## Crystals that contain tantalum: minimum optical phonon frequency and birefringence

Listed below are the minimum optical phonon frequency and birefringence of 11 crystals that contain tantalum. All values were obtained from PBEsol calculations in VASP.

| crystal | structure | min. optical phonon at Γ (cm⁻¹) | birefringence, extraordinary less ordinary index |
|---|---|---|---|
| LuTaO4 | I4_1/amd | 61 | 0.1337 |
| Sr2TaInO6 | I4/m | -77 | 0.0282 |
| Cs3TaO8 | I-42m | 34 | 0.0104 |
| TaTl3Se4 | I-43m | 27 | 0.0000 |
| Na3TaS4 | P-43m | 42 | 0.0000 |
| Ba2TaAsO6 | Fm-3m | -132 | 0.0000 |
| Sr2TaAlO6 | Fm-3m | -45 | 0.0000 |
| Ba2LaTaO6 | Fm-3m | -154 | 0.0000 |
| K2TaVO6 | Fm-3m | -289 | 0.0000 |
| YTaO4 | I4_1/a | 71 | -0.0487 |
| Li2MgTa2O7 | I4/mmm | -211 | -0.0832 |

Within this table, the birefringence cannot be inferred from the minimum optical phonon frequency. The two show no clear trend.

By convention, imaginary frequencies are given here as negative numbers. Where one occurs, the structure is not stable in the form considered.